## Calculated formation energy, volume per atom and density for crystals of space group P-3m1 that contain carbon

The formation energy, volume per atom and density of 17 crystals of space group P-3m1 that contain carbon were calculated with SevenNet-l3i5, using SevenNet, and are collected in the table. Mean atomic masses were determined from the formulas and are not computed results.

\begin{tabular}{lrrrr}
\hline
crystal & mean atomic mass (u) & formation energy (eV/atom) & volume per atom (Å³) & density (g/cm³) \\
\hline
MgAl2C2 & 20 & -0.1283 & 11.576 & 2.93 \\
TiAl4C4 & 23 & -0.2835 & 11.292 & 3.33 \\
ZrAl4C4 & 27 & -0.3194 & 11.969 & 3.81 \\
HfAl4C4 & 37 & -0.3491 & 11.830 & 5.22 \\
Zr3Hf3Al6C10 & 50 & -0.6231 & 12.177 & 6.76 \\
LiAuB2C2 & 42 & -0.0768 & 9.974 & 6.92 \\
TiTaAlC & 67 & -0.6775 & 14.252 & 7.80 \\
Ti3Ta3Al2C4 & 66 & -0.7723 & 13.142 & 8.30 \\
ZrAlWC & 79 & -0.3027 & 15.453 & 8.44 \\
Hf2AlC3 & 70 & -0.4336 & 11.866 & 9.80 \\
Hf4Al2CN & 99 & -0.9242 & 16.468 & 10.01 \\
Hf8Al4CN3 & 99 & -1.0200 & 16.296 & 10.13 \\
Ta3Mo3Si2C4 & 78 & -0.3175 & 12.660 & 10.22 \\
Hf2AlW2C3 & 98 & -0.3184 & 13.526 & 12.09 \\
HfTaC2 & 96 & -0.4211 & 12.539 & 12.70 \\
TaWC2 & 97 & 0.0214 & 11.377 & 14.19 \\
HfW2C3 & 97 & -0.2734 & 11.101 & 14.51 \\
\hline
\end{tabular}

Across the table, density and mean atomic mass tend to increase together: crystals with a higher density mostly have a higher mean atomic mass. Comparing HfTaC2 with Hf4Al2CN gives a counterexample. The density of HfTaC2 (12.70 g/cm³) exceeds that of Hf4Al2CN (10.01 g/cm³), while the mean atomic mass of HfTaC2 (96 u) is lower than that of Hf4Al2CN (99 u).

Density equals the mean atomic mass divided by the volume per atom. For Hf4Al2CN the heavier atoms are more than offset by the larger volume per atom, 16.468 Å³ against 12.539 Å³ for HfTaC2, so Hf4Al2CN is the less dense of the two. The mean density is 12.31 g/cm³ among the 4 crystals that contain tungsten and 7.53 g/cm³ among the remainder. Along TiAl4C4 3.33 g/cm³, ZrAl4C4 3.81 g/cm³, HfAl4C4 5.22 g/cm³, where one element descends its group in the periodic table, every step raises the density.